Table of mean nearest-neighbour distance and band gap for sheets that contain sulfur

The mean nearest-neighbour distance and band gap listed here for 12 sheets that contain sulfur are calculated values (r2SCAN+D4, VASP).

```
crystal                          form  mean nearest-neighbour distance (Å)  band gap (eV)
InS                      single layer                                2.522            2.3
GaInS2                       2 layers                                2.430            1.9
SiS2      parallel, S over a deeper S                                2.301            1.8
Bi2S3           turned 180°, S over S                                2.773            1.3
Sb2AsPS8                 single layer                                2.156            1.2
BiSbS3                   single layer                                2.732            1.1
Sb2S3                        2 layers                                2.703            0.8
GaTlSeS                  single layer                                2.521            0.7
Sb2TeSeS                     2 layers                                2.856            0.4
ZnIn2S4                  single layer                                2.411            0.0
NaGaSeS                  single layer                                2.595            0.0
GaTlS2                       4 layers                                2.468            0.0
```

No pattern connecting band gap and mean nearest-neighbour distance emerges from this table. The 3 crystals that contain selenium have a mean band gap of 0.4 eV, the others one of 1.2 eV.